For 9 crystals of space group Fmm2, the band gap, density and volume per atom were calculated with vdW-DF-cx using SIESTA 5.4.2, and the results are given below. The column for mean atomic mass is derived from the formula alone.

```
crystal       band gap (eV)  mean atomic mass (u)  density (g/cm³)  volume per atom (Å³)
Rb2Hf2Au2PN3          0.868                  99.5            6.666                 24.78
Rb2Zr2Au2PN3          0.737                  82.0            5.438                 25.05
Rb2Ti2Au2PN3          0.865                  73.4            5.163                 23.60
In2B3N5               1.603                  33.2            4.883                 11.29
InB2N3                1.789                  29.7            4.573                 10.80
B2SbN3                0.000                  30.9            4.572                 11.22
MgZnO2                1.864                  30.4            4.146                 12.18
ScB2N3                0.413                  18.1            3.099                  9.70
BP                    0.000                  20.9            2.124                 16.33
```

- The highest density in the table belongs to Rb2Hf2Au2PN3 (6.666 g/cm³), the lowest to BP (2.124 g/cm³).
- Crystals with a higher density mostly have a higher mean atomic mass as well, though not without exception.
- The tendency does not hold for InB2N3 and B2SbN3. With 4.573 g/cm³ against 4.572 g/cm³, InB2N3 leads in density, while its mean atomic mass of 29.7 u is lower than the 30.9 u of B2SbN3.
- The density of a crystal is its mean atomic mass divided by its volume per atom, converted from u/Å³ to g/cm³ by a factor of 1.6605.
- The series Rb2Ti2Au2PN3 5.163 g/cm³, Rb2Zr2Au2PN3 5.438 g/cm³, Rb2Hf2Au2PN3 6.666 g/cm³ changes only one element, down its group, and the density increases each time.